This entry collects band gaps for 10 crystals of space group C2/m that contain oxygen. The values come from HSE03 calculations carried out in VASP. The crystal structures were relaxed beforehand with PBEsol. Mean atomic masses are taken from the chemical formula rather than from the calculations.

| crystal | mean atomic mass (u) | band gap (eV) |
|---|---|---|
| La2Ta2O9 | 60.3 | 0.000 |
| AlFeBi2O6 | 59.7 | 0.000 |
| La2Nb2O9 | 46.7 | 0.000 |
| Ti2TaNbO8 | 41.5 | 0.000 |
| HfTi2NbO8 | 41.3 | 0.000 |
| KSc2CuO4 | 32.1 | 3.930 |
| YScSi2O7 | 27.5 | 6.373 |
| Sc2Si2O7 | 23.5 | 6.147 |
| VPO5 | 23.1 | 3.038 |
| CuH4Cl2O2 | 18.9 | 2.780 |

The band gap and the mean atomic mass tend to move in opposite directions across the table. Compare YScSi2O7 and CuH4Cl2O2: the mean atomic mass is higher for YScSi2O7 (27.5 u as opposed to 18.9 u), yet the band gap of YScSi2O7 is larger, at 6.373 eV against 2.780 eV. A similar mean atomic mass does not guarantee a similar band gap: Sc2Si2O7 and VPO5 have a mean atomic mass of 23.5 u and 23.1 u, but a band gap of 6.147 eV and 3.038 eV.

Not all of these crystals need be possible to make. Calculations like these do not decide that, and some exist only on paper.